## Results for films that contain germanium: surface energy, density of states near the Fermi level, mean nearest-neighbour distance and work function

The following values are calculated, not measured: surface energy, density of states near the Fermi level, mean nearest-neighbour distance and work function for 14 films that contain germanium, obtained with PBE in GPAW 26.7.0.

| crystal | crystal structure | film | surface energy (J/m²) | DOS within 0.2 eV of the Fermi level (states/eV per atom) | mean nearest-neighbour distance (Å) | work function (eV) |
|---|---|---|---|---|---|---|
| Si2GeC(11-20) | R3m | 6.8 Å | 0.5 | 0.3 | 2.01 | 4.46 |
| Si3Ge2C(100) | Imm2 | 5.5 Å | 1.1 | 0.4 | 2.07 | 4.90 |
| Pt2Ge(10-10) | P-62m | 17.7 Å | 1.3 | 0.3 | 2.51 | 4.99 |
| TiGe2(010) | Fddd | 8.7 Å | 1.3 | 0.6 | 2.61 | 4.39 |
| FeGe(10-10) | P6/mmm | 15.7 Å | 1.3 | 0.8 | 2.45 | 4.46 |
| MnNiGe(11-20) | P6_3/mmc | 4.1 Å | 1.4 | 0.8 | 2.52 | 4.58 |
| Rh2SiGe(100) | Pmn2_1 | 8.0 Å | 1.5 | 0.6 | 2.40 | 4.68 |
| ZrTiGe2(010) | Amm2 | 7.7 Å | 1.5 | 0.8 | 2.70 | 3.74 |
| WGe2(100) | I4/mmm | 5.0 Å | 1.6 | 0.5 | 2.57 | 4.67 |
| MoGe2(110) | I4/mmm | 9.4 Å | 1.6 | 0.7 | 2.61 | 4.26 |
| TiTaSiGe(010) | Cm | 5.4 Å | 1.7 | 0.8 | 2.52 | 4.27 |
| WMoSi2Ge2(010) | Amm2 | 7.0 Å | 1.9 | 0.7 | 2.56 | 4.32 |
| WSiGe(010) | Fmm2 | 20.9 Å | 1.9 | 0.5 | 2.60 | 4.36 |
| ZrGe(100) | Pnma | 7.1 Å | 2.0 | 0.5 | 2.67 | 2.79 |

The largest work function in the table belongs to Pt2Ge(10-10) (4.99 eV), and the smallest to ZrGe(100) (2.79 eV). As a rule, though not without exceptions, a larger mean nearest-neighbour distance goes together with a smaller work function in this table. Compare Pt2Ge(10-10) with Si2GeC(11-20). The mean nearest-neighbour distance is 2.51 Å for Pt2Ge(10-10) and 2.01 Å for Si2GeC(11-20), so it is larger for Pt2Ge(10-10), yet the work function of Pt2Ge(10-10), 4.99 eV, is larger than the 4.46 eV of Si2GeC(11-20). TiGe2(010) and TiTaSiGe(010) do not follow the tendency either. For TiGe2(010) the mean nearest-neighbour distance is larger (2.61 Å, as opposed to 2.52 Å for TiTaSiGe(010)), whereas its work function is larger, 4.39 eV compared with 4.27 eV.